**Point defects in crystals that contain oxygen: change in volume per atom and distance to the site's neighbours**

The table below lists the change in volume per atom and distance to the site's neighbours of 15 point defects in crystals that contain oxygen, all of which were calculated with PBEsol in GPAW 26.7.0.

| crystal | crystal structure | defect | change in volume (%) | mean distance to neighbours (Å) |
|---|---|---|---|---|
| MgZn3O4 | P3m1 | P-doped, cell of 32 atoms | 3.5 | 2.224 |
| CoNiO2 | R-3m | 12.5% F | 3.7 | 2.250 |
| ZnO | P4_2/mnm | 25% Cu | -0.6 | 1.980 |
| Mg3Zn4O7 | Cm | 14.3% N | 0.6 | 1.995 |
| KNb4O5F | P4/mmm | 10% B | 1.8 | 2.114 |
| MgZn2O3 | P3m1 | 25% Fe | 0.4 | 1.993 |
| ScAlCu2O4 | P2/m | 12.5% Cd | 1.8 | 2.111 |
| SiGe3O8 | C2/m | 16.7% Bi | 7.1 | 2.119 |
| AlInO3 | R3m | 14.3% Ge | -0.9 | 1.984 |
| Ba3Zr2O7 | I4/mmm | P-doped, cell of 24 atoms | 5.0 | 2.653 |
| TiO2 | P4_2/mnm | V-doped, cell of 24 atoms | -0.2 | 1.947 |
| SrTi2PbO6 | P4mm | 8.33% Cl | 10.2 | 2.375 |
| SiGeO4 | Cmmm | 12.5% N, +2% biaxial strain in the (001) plane | 1.0 | 1.883 |
| WO3 | P-42_1m | 25% Bi | 5.4 | 2.055 |
| SrTiO3 | cubic perovskite | Ni-doped, cell of 40 atoms | -1.6 | 1.896 |

There is a tendency in the table for a larger distance to the site's neighbours to go together with a larger change in volume per atom, even if not every crystal fits it. Not all crystals fit this pattern, as the case of AlInO3 with 14.3% Ge and SiGeO4 with 12.5% N shows: the distance to the site's neighbours of AlInO3 with 14.3% Ge is larger (1.984 Å against 1.883 Å), while its change in volume per atom is smaller (-0.9 % against 1.0 %). At 10.2 %, the change in volume per atom of SrTi2PbO6 with 8.33% Cl is the largest in the table, whereas Ni-doped SrTiO3 has the smallest change in volume per atom, with -1.6 %.